Calculated values: electron affinity and minimum direct gap of films that contain silver

Here are electron affinity and minimum direct gap of 9 films that contain silver. Every number comes from an HSE06@PBE calculation in GPAW. The structures had been relaxed with PBEsol beforehand.

| crystal | crystal structure | film | electron affinity (eV) | minimum direct gap (eV) |
|---|---|---|---|---|
| AgAsO2(001) | C2 | 18.9 Å | 2.602 | 3.780 |
| GaAgSe2(110) | I-42d | 4.2 Å | 3.496 | 3.353 |
| LiAgCl2(10-10) | R-3m | 4.3 Å | 3.371 | 2.966 |
| Na2AgH3S3(100) | – | 11 Å, Ag at the surface | 3.584 | 2.914 |
| Na3Ag2I5(110) | – | 11 Å, Ag at the surface | 4.104 | 2.818 |
| RbHfAgTe3(010) | P2_1/m | 8.3 Å | 3.101 | 2.012 |
| GaAgTe2(110) | I-42d | 6.7 Å | 4.294 | 1.598 |
| AgBiS2(11-20) | R-3m | 8.0 Å | 3.704 | 1.509 |
| AlInAg2Se4(100) | I-4 | 12.0 Å | 5.105 | 1.452 |

As electron affinity goes up, minimum direct gap mostly goes down: entries with a larger electron affinity usually show a smaller minimum direct gap. GaAgSe2(110) and RbHfAgTe3(010) do not fit the tendency. The electron affinity of GaAgSe2(110) is larger (3.496 eV against 3.101 eV), while its minimum direct gap is larger (3.353 eV against 2.012 eV).